Computed volume per atom and maximum zone-centre phonon frequency without LO shift in a set of crystals that contain tin

Calculations with PET-OMat-S in UPET gave the volume per atom and maximum zone-centre phonon frequency without LO shift of 15 crystals that contain tin, which are collected in the table. Mean atomic masses follow from the formulas alone and are not part of the computed results.

```
crystal      structure  mean atomic mass (u)  volume per atom (Å³)  max. phonon at Γ, no LO shift (cm⁻¹)
MgScGaSnN4          Pm                  39.2                 13.76                                649.20
Si3SnO8           Cmmm                  27.6                  9.11                                865.61
CoCuSn2          P-6m2                  90.0                 18.18                                222.36
WSnO5             I4mm                  54.6                 19.26                                983.39
Ti4ZnSnC2        P-6m2                  49.9                 14.49                                622.47
Zr2Si3Sn2C3        R3m                  54.0                 16.71                                857.59
Sn4TeSe2S         Pmmm                  99.1                 28.30                                155.30
Zn3Pt3Sn2           Pm                 127.3                 17.73                                205.42
LuPtSn2         P4/mmm                 151.9                 21.57                                163.12
CoAuSn8           C222                 120.6                 24.50                                183.02
Cu2SnAsP          P4mm                  70.3                 19.98                                217.83
Hf2NiPtSn2         R3m                 141.4                 20.38                                217.90
TaSi5SnC5         P3m1                  41.7                 12.83                                914.28
LiScAuSn         F-43m                  91.9                 18.86                                327.73
SrMg2SnH8        P-3m1                  21.9                 16.59                               1455.38
```

As a tendency, the crystals whose maximum zone-centre phonon frequency without LO shift is higher show a lower mean atomic mass. WSnO5 and MgScGaSnN4 do not follow the tendency. The maximum zone-centre phonon frequency without LO shift is 983.39 cm⁻¹ for WSnO5 and 649.20 cm⁻¹ for MgScGaSnN4, so higher for WSnO5, while the mean atomic mass of WSnO5 (54.6 u) is higher than that of MgScGaSnN4 (39.2 u).